Change in volume per atom, maximum gap near the Fermi level and distance to the site's neighbours across a set of point defects in crystals that contain antimony

Using VASP with PBEsol, the change in volume per atom, maximum gap near the Fermi level and distance to the site's neighbours were calculated for 8 point defects in crystals that contain antimony. The table below shows what came out.

```
crystal      crystal structure                      defect  change in volume (%)  max. gap near the Fermi level (eV)  mean distance to neighbours (Å)
Al3Ga4SbAs6              I-4m2                     16.7% C                -8.551                                0.35                           2.1220
Al5Sb2P3                 I-4m2                      10% Zn                -0.598                                0.66                           2.3963
Al4SbAsP2                 Pmm2  Si-doped, cell of 32 atoms                -0.079                                0.29                           2.3986
Al2SbAs                    R3m                    6.25% Si                -0.897                                0.43                           2.4234
TaRuSb            half-Heusler  Ir-doped, cell of 24 atoms                 0.335                                0.61                           2.6769
Al2GaInSb4                Amm2  Cd-doped, cell of 32 atoms                 0.700                                0.32                           2.7904
HfFe2MoSb2                 R3m   Y-doped, cell of 24 atoms                 1.624                                0.30                           2.8800
Li3Sb                 P6_3/mmc                    16.7% Hg                 2.138                                0.42                           2.9078
```

There is a tendency in the table: where the distance to the site's neighbours is larger, the change in volume per atom is usually larger as well. It is a tendency, not a strict law, so some crystals may not follow it. Al2SbAs with 6.25% Si does not follow this pattern. Its distance to the site's neighbours of 2.4234 Å is larger than the 2.3963 Å of Al5Sb2P3 with 10% Zn, yet its change in volume per atom, -0.897 %, is smaller than that of Al5Sb2P3 with 10% Zn (-0.598 %).

The crystal with the largest change in volume per atom is Li3Sb with 16.7% Hg (2.138 %), and the one with the smallest change in volume per atom is Al3Ga4SbAs6 with 16.7% C (-8.551 %). It helps to compare groups. Among the 3 crystals that contain arsenic, the change in volume per atom averages -3.176 %, whereas the remaining crystals average 0.840 %.